Films that contain aluminium and their surface energy and density of states near the Fermi level

For 9 films that contain aluminium, the table gives the surface energy and density of states near the Fermi level. These values come from calculations with PBEsol, carried out in GPAW.

| crystal | crystal structure | film | surface energy (J/m²) | DOS within 0.2 eV of the Fermi level (states/eV per atom) |
|---|---|---|---|---|
| Al3CoNi2(10-10) | P-3m1 | 10.5 Å | 2.253 | 0.65 |
| Al3Ni(010) | C2/m | 5.6 Å | 1.398 | 0.59 |
| Al2CuIr(10-10) | P6_3mc | 7.2 Å | 2.007 | 0.50 |
| TiAl2(010) | Cmmm | 18.1 Å | 1.740 | 0.46 |
| ZnAl2(10-10) | CdI2 type | 7.3 Å | 1.000 | 0.43 |
| Al3Cu4(100) | C2/m | 4.2 Å | 1.549 | 0.40 |
| AlPt(110) | P4/mmm | 4.5 Å | 1.198 | 0.39 |
| AlAuSn2(11-20) | P-3m1 | 9.0 Å | 0.624 | 0.37 |
| AlCu(10-10) | R-3m | 6.4 Å | 1.141 | 0.32 |

If we compare the density of states near the Fermi level with the surface energy, we find that the two rise together for the most part. One exception is Al3Ni(010) compared with TiAl2(010). Although the density of states near the Fermi level of Al3Ni(010) is higher, at 0.59 states/eV per atom against 0.46 states/eV per atom, its surface energy of 1.398 J/m² is lower than the 1.740 J/m² of TiAl2(010). We see the same kind of departure with ZnAl2(10-10) and AlPt(110). Here the density of states near the Fermi level is higher for ZnAl2(10-10) (0.43 states/eV per atom) than for AlPt(110) (0.39 states/eV per atom), and still the surface energy of ZnAl2(10-10) is lower, at 1.000 J/m² as opposed to 1.198 J/m² for AlPt(110). No crystal in the table exceeds Al3CoNi2(10-10) in density of states near the Fermi level, which reaches 0.65 states/eV per atom there, and none falls below AlCu(10-10), at 0.32 states/eV per atom.